Calculated formation energy, Fermi velocity and c-axis Drude plasma energy for crystals that contain carbon

We calculated the formation energy, Fermi velocity and c-axis Drude plasma energy of 13 crystals that contain carbon with r2SCAN. The calculations were run in the unnamed code, and the results are collected in the table below.

```
crystal	structure	formation energy (eV/atom)	mean Fermi velocity (×10⁵ m/s)	c-axis Drude plasma energy (eV)
V2GaC	R3m	-0.6016	3.262	2.14
Nb2CN	P3m1	-0.4812	3.726	6.03
V2GaC	R-3m	-0.5390	3.267	4.15
AlWAsC	P3m1	0.2692	6.375	8.72
TiWC2	P-4m2	-0.0785	5.160	3.92
TaVC2	R-3m	-0.6380	5.024	4.86
HfMoCN	P3m1	-0.6983	3.571	1.12
ZrTiC	R3m	-0.7367	3.240	2.88
TaMoC2	P-6m2	-0.2608	3.774	2.68
TiTaC2	R-3m	-0.9537	7.136	6.44
TiTaC	R3m	-0.6878	3.796	5.24
Hf2CN	P-3m1	-1.3764	5.838	5.81
HfNbC2	R-3m	-0.9373	6.721	6.00
```

Broadly, the c-axis Drude plasma energy follows the Fermi velocity: a higher Fermi velocity mostly goes with a higher c-axis Drude plasma energy. TiWC2 and Nb2CN show an exception. The Fermi velocity is higher for TiWC2 (5.160 ×10⁵ m/s, against 3.726 ×10⁵ m/s for Nb2CN), yet the c-axis Drude plasma energy of TiWC2 is lower: 3.92 eV against 6.03 eV. The same departure from the tendency also appears for HfMoCN and ZrTiC: the Fermi velocity of HfMoCN is higher (3.571 ×10⁵ m/s versus 3.240 ×10⁵ m/s), but its c-axis Drude plasma energy is lower, at 1.12 eV compared with 2.88 eV. The highest c-axis Drude plasma energy in the table belongs to AlWAsC (8.72 eV). The lowest c-axis Drude plasma energy belongs to HfMoCN (1.12 eV).